I used VASP 6.6.1 with PBE to calculate the volume per atom and density of the 14 crystals of two elements in this table.

| crystal | volume per atom (Å³) | density (g/cm³) |
|---|---|---|
| Zn4C (P-43m) | 14.9 | 6.1 |
| Si5N (Cm) | 16.7 | 2.6 |
| TiC (P6/mmm) | 17.6 | 2.8 |
| Zr3Si (Fm-3m) | 20.0 | 6.3 |
| Nb2Te (P6/mmm) | 21.6 | 8.0 |
| Cu4Sn (Pm-3m) | 22.2 | 5.6 |
| Ti3W2 (P6/mmm) | 24.1 | 7.0 |
| RbGe4 (Cmmm) | 28.2 | 4.4 |
| SnSe2 (P-3m1) | 30.4 | 5.0 |
| RbHg6 (Fm-3m) | 35.7 | 8.6 |
| HgS6 (Pm-3m) | 35.9 | 2.6 |
| Hg2Pb (Pn-3m) | 50.0 | 6.7 |
| CsAg (WC type) | 56.8 | 3.5 |
| Rb3Ba (I4/mmm) | 83.8 | 2.0 |

I see no clear relation between volume per atom and density in this table. Mean atomic mass over volume per atom gives the density. In u and Å³ this needs a factor of 1.6605 to come out in g/cm³. I split the table: the 3 crystals that contain rubidium average 49.2 Å³ in volume per atom, the remaining ones 28.2 Å³. The volume per atom ranges from 14.9 Å³ for Zn4C to 83.8 Å³ for Rb3Ba. Similar volume per atom does not mean similar density here: RbHg6 (35.7 Å³, 8.6 g/cm³) and HgS6 (35.9 Å³, 2.6 g/cm³).